A look at formation energy, density and volume per atom in crystals that contain molybdenum

The table below lists the formation energy, density and volume per atom of 7 crystals that contain molybdenum, all calculated with rev-vdW-DF2 in VASP.

| crystal | formation energy (eV/atom) | density (g/cm³) | volume per atom (Å³) |
|---|---|---|---|
| WMoSe4 (Amm2) | −0.617 | 8.01 | 20.58 |
| MoN (P6_3mc) | −0.611 | 9.10 | 10.03 |
| NbCr2MoN2 (P4mm) | −0.600 | 8.16 | 10.88 |
| MoN (WC type) | −0.521 | 9.07 | 10.07 |
| ZrMo3Te3Se5 (P3m1) | −0.503 | 6.97 | 22.96 |
| Mo2Sn2Se3S5 (Cm) | −0.459 | 5.10 | 22.43 |
| Mo2Te3S (Cm) | −0.424 | 7.10 | 23.65 |

Here volume per atom and density pull in opposite directions. Where the volume per atom is larger, the density is usually lower. Mo2Te3S and Mo2Sn2Se3S5 go against this trend. Mo2Te3S has the larger volume per atom (23.65 Å³ against 22.43 Å³), yet its density is higher, at 7.10 g/cm³ against 5.10 g/cm³.

Even with a larger volume per atom, Mo2Te3S beats Mo2Sn2Se3S5 in density. Its atoms weigh 101.1 u on average, against 68.9 u for Mo2Sn2Se3S5, and since density is mean atomic mass divided by volume per atom, this is the whole story. No crystal in the table exceeds the volume per atom of Mo2Te3S, at 23.65 Å³, and none falls below that of MoN (P6_3mc), at 10.03 Å³.